For each of 10 films with (010) faces, the work function and surface energy given in the table were obtained from PBE calculations carried out with CP2K 2026.2.

```
crystal	crystal structure	film	work function (eV)	surface energy (J/m²)
W3MoSi8(010)	Immm	7.9 Å	4.52	2.4
TaAgW3(010)	Cm	6.8 Å	4.87	2.5
NbMo(010)	Cmmm	9.1 Å	4.68	2.5
ZnGa8Pt(010)	C222	11.5 Å	3.94	0.6
TaNbVC3(010)	Imm2	8.8 Å	3.89	1.4
LuRuB4(010)	Pbam	5.7 Å	4.46	3.0
TaW2CN2(010)	Amm2	13.2 Å	4.60	2.4
Ta2NbC3(010)	Immm	4.5 Å	3.32	1.7
Zr2HfCN2(010)	Imm2	4.6 Å	2.45	1.7
MoGe2(010)	Pnma	6.9 Å	4.46	1.7
```

A positive relation between surface energy and work function is apparent. Crystals whose surface energy is higher generally have a larger work function, though not in every case. An exception is Zr2HfCN2(010). Its surface energy (1.7 J/m²) is higher than that of ZnGa8Pt(010) (0.6 J/m²), yet its work function, 2.45 eV, is smaller than the 3.94 eV of ZnGa8Pt(010). The 4 crystals that contain carbon have a mean work function of 3.56 eV, compared with 4.49 eV for the remaining ones.